For 9 films with (100) faces I calculated the density of states near the Fermi level, work function and surface energy with PBEsol in Quantum ESPRESSO. The results are in the table that follows.

```
crystal         crystal structure    film  DOS within 0.2 eV of the Fermi level (states/eV per atom)  work function (eV)  surface energy (J/m²)
Li2Au5(100)                  C2/m  14.0 Å                                                        0.3               4.618                    0.9
RuB2(100)                    Pmmn   5.7 Å                                                        0.4               5.177                    2.9
CuSnO2(100)                P4/nmm   7.7 Å                                                        0.4               4.613                    0.5
WP2(100)                     C2/m  14.8 Å                                                        0.4               4.700                    1.8
Mn2AlB2(100)                 Cmmm  10.1 Å                                                        0.6               4.633                    3.5
NiIrSi2(100)               Pmn2_1   3.4 Å                                                        0.7               4.604                    2.1
ZrTiCoSi2(100)              I-4m2   3.8 Å                                                        1.0               3.755                    1.9
Zr3Ga2(100)                P4/mbm  10.9 Å                                                        1.3               3.749                    2.2
TiNb(100)                    Cmmm   8.1 Å                                                        1.3               3.549                    2.1
```

The data show an inverse link between density of states near the Fermi level and work function, although some crystals may not follow it. I find that RuB2(100) and Li2Au5(100) break the tendency. RuB2(100) has the higher density of states near the Fermi level (0.4 states/eV per atom to 0.3 states/eV per atom), while its work function, 5.177 eV, is larger than that of Li2Au5(100), 4.618 eV. Mn2AlB2(100) and CuSnO2(100) do not follow the tendency either. With 0.6 states/eV per atom against 0.4 states/eV per atom, Mn2AlB2(100) has the higher density of states near the Fermi level, but its work function is larger, at 4.633 eV compared with 4.613 eV for CuSnO2(100).